### Crystals that contain lanthanum: formation energy, maximum atomic spin moment and volume per atom

The formation energy, maximum atomic spin moment and volume per atom tabulated here were calculated for 10 crystals that contain lanthanum. The calculations used PBE+U and were run in VASP. Of the quantities tabulated, only the mean atomic mass is obtained from the formula rather than calculated.

| crystal | structure | formation energy (eV/atom) | mean atomic mass (u) | max. spin moment of an atom (μB) | volume per atom (Å³) |
|---|---|---|---|---|---|
| La4Eu3Pd3 | P6_3mc | −0.46 | 133.1 | 6.8 | 32.4 |
| LaEuAu7 | R-3m | −0.51 | 185.5 | 6.7 | 22.2 |
| CaLaCo3O7 | P2_1 | −2.17 | 39.0 | 2.9 | 13.9 |
| LaNi3B4O12 | R32 | −2.27 | 27.5 | 1.7 | 10.5 |
| La2MnPtO6 | P2_1/c | −2.72 | 62.4 | 4.5 | 13.3 |
| KLaV2O7 | P4/mmm | −2.76 | 35.6 | 0.0 | 13.6 |
| Ca3LaVO6 | C2/c | −3.15 | 36.9 | 1.8 | 13.7 |
| La3ScMn2O8 | P4mm | −3.17 | 50.0 | 4.5 | 14.3 |
| CaLaCrO4 | Cmcm | −3.18 | 42.1 | 2.9 | 13.1 |
| LiLa4MnO8 | Cmmm | −3.36 | 53.3 | 3.7 | 13.5 |

There is a general tendency for the mean atomic mass to be higher where the maximum atomic spin moment is larger, although the pattern is not strict. An exception is La4Eu3Pd3 compared with LaEuAu7: although the maximum atomic spin moment of La4Eu3Pd3 is larger (6.8 μB against 6.7 μB), its mean atomic mass is lower (133.1 u against 185.5 u). Of the crystals listed, La4Eu3Pd3 has the largest maximum atomic spin moment, at 6.8 μB, and KLaV2O7 the smallest maximum atomic spin moment, at 0.0 μB.